**Maximum gap near the Fermi level, distance to the site's neighbours, change in volume per atom and substitution energy across vanadium-doped crystals**

This brief covers 12 vanadium-doped crystals. Their maximum gap near the Fermi level, distance to the site's neighbours, change in volume per atom and substitution energy, as listed in the table, were calculated with r2SCAN in the unnamed plane-wave code.

```json
[
  {"crystal": "TaNbO5", "crystal structure": "P1", "defect": "V-doped, cell of 42 atoms", "max. gap near the Fermi level (eV)": 2.78, "mean distance to neighbours (Å)": 1.822, "change in volume (%)": -2.28, "substitution energy (eV)": 1.926},
  {"crystal": "LiNbO2", "crystal structure": "P6_3/mmc", "defect": "V-doped, cell of 32 atoms", "max. gap near the Fermi level (eV)": 1.46, "mean distance to neighbours (Å)": 2.080, "change in volume (%)": -1.74, "substitution energy (eV)": 0.321},
  {"crystal": "SrTiO3", "crystal structure": "I4/mcm", "defect": "V-doped, cell of 40 atoms", "max. gap near the Fermi level (eV)": 1.42, "mean distance to neighbours (Å)": 2.706, "change in volume (%)": -1.70, "substitution energy (eV)": 5.197},
  {"crystal": "Nb2O5", "crystal structure": "C2/c", "defect": "V-doped, cell of 28 atoms", "max. gap near the Fermi level (eV)": 2.61, "mean distance to neighbours (Å)": 1.927, "change in volume (%)": -1.65, "substitution energy (eV)": 1.770},
  {"crystal": "Sr2ZnMoO6", "crystal structure": "I4/m", "defect": "V-doped, cell of 40 atoms", "max. gap near the Fermi level (eV)": 2.12, "mean distance to neighbours (Å)": 1.881, "change in volume (%)": -1.50, "substitution energy (eV)": 0.988},
  {"crystal": "Ta2O5", "crystal structure": "Cmmm", "defect": "V-doped, cell of 28 atoms", "max. gap near the Fermi level (eV)": 2.00, "mean distance to neighbours (Å)": 1.923, "change in volume (%)": -1.48, "substitution energy (eV)": 2.577},
  {"crystal": "CaTa4O11", "crystal structure": "P6_322", "defect": "V-doped, cell of 32 atoms", "max. gap near the Fermi level (eV)": 2.44, "mean distance to neighbours (Å)": 1.920, "change in volume (%)": -1.18, "substitution energy (eV)": 2.775},
  {"crystal": "ZnAg2GeTe4", "crystal structure": "I-4", "defect": "V-doped, cell of 32 atoms", "max. gap near the Fermi level (eV)": 0.46, "mean distance to neighbours (Å)": 2.593, "change in volume (%)": -0.31, "substitution energy (eV)": -0.243},
  {"crystal": "La2Ti2O7", "crystal structure": "Cmc2_1", "defect": "V-doped, cell of 44 atoms", "max. gap near the Fermi level (eV)": 1.83, "mean distance to neighbours (Å)": 1.909, "change in volume (%)": -0.24, "substitution energy (eV)": 2.086},
  {"crystal": "GaN", "crystal structure": "wurtzite", "defect": "V-doped, cell of 48 atoms", "max. gap near the Fermi level (eV)": 1.72, "mean distance to neighbours (Å)": 1.980, "change in volume (%)": 0.35, "substitution energy (eV)": 0.008},
  {"crystal": "K3NaSe2O8", "crystal structure": "P-3m1", "defect": "V-doped, cell of 42 atoms", "max. gap near the Fermi level (eV)": 4.44, "mean distance to neighbours (Å)": 1.706, "change in volume (%)": 0.71, "substitution energy (eV)": -3.899},
  {"crystal": "Si2N2O", "crystal structure": "Cmc2_1", "defect": "V-doped, cell of 40 atoms", "max. gap near the Fermi level (eV)": 1.60, "mean distance to neighbours (Å)": 1.834, "change in volume (%)": 1.48, "substitution energy (eV)": 1.792}
]
```

In terms of maximum gap near the Fermi level, V-doped K3NaSe2O8 (4.44 eV) and V-doped ZnAg2GeTe4 (0.46 eV) mark the two ends of the range. In general, the maximum gap near the Fermi level is smaller where the distance to the site's neighbours is larger, although the trend is not strict. V-doped Nb2O5 and V-doped Si2N2O run against this tendency. The distance to the site's neighbours of V-doped Nb2O5 is larger (1.927 Å against 1.834 Å), yet its maximum gap near the Fermi level is larger (2.61 eV against 1.60 eV). Defect energies are stated for neutral defects, with atoms exchanged with the pure elements.